Calculated maximum atomic spin moment and degree of spin polarisation near the Fermi level for crystals that contain vanadium

LAK calculations with VASP 6.6.1 were performed for 7 crystals that contain vanadium, and the resulting maximum atomic spin moment and degree of spin polarisation near the Fermi level are given in the table. Prior to these calculations, all structures were relaxed with r2SCAN.

```json
[
  {"crystal": "V4CrN5 (I4/m)", "max. spin moment of an atom (μB)": 2.639, "degree of spin polarisation (%)": 18},
  {"crystal": "Hf3V2N5 (Immm)", "max. spin moment of an atom (μB)": 2.136, "degree of spin polarisation (%)": 45},
  {"crystal": "Zr3V2N5 (Immm)", "max. spin moment of an atom (μB)": 2.088, "degree of spin polarisation (%)": 45},
  {"crystal": "HfVO4 (R-3m)", "max. spin moment of an atom (μB)": 1.153, "degree of spin polarisation (%)": 100},
  {"crystal": "VO2 (rutile)", "max. spin moment of an atom (μB)": 1.127, "degree of spin polarisation (%)": 100},
  {"crystal": "Ba2TiVO6 (P4/mmm)", "max. spin moment of an atom (μB)": 1.038, "degree of spin polarisation (%)": 100},
  {"crystal": "VSi4C5 (R3m)", "max. spin moment of an atom (μB)": 0.961, "degree of spin polarisation (%)": 86}
]
```

A broad inverse correlation between maximum atomic spin moment and degree of spin polarisation near the Fermi level is observed, with a larger maximum atomic spin moment mostly going together with a lower degree of spin polarisation near the Fermi level. This tendency is not followed by HfVO4 and VSi4C5. Although the maximum atomic spin moment of HfVO4 is larger (1.153 μB against 0.961 μB), its degree of spin polarisation near the Fermi level of 100 % is higher than the 86 % of VSi4C5. Averaged over the 3 crystals that contain nitrogen, the maximum atomic spin moment amounts to 2.288 μB. The average over the rest of the table is 1.070 μB.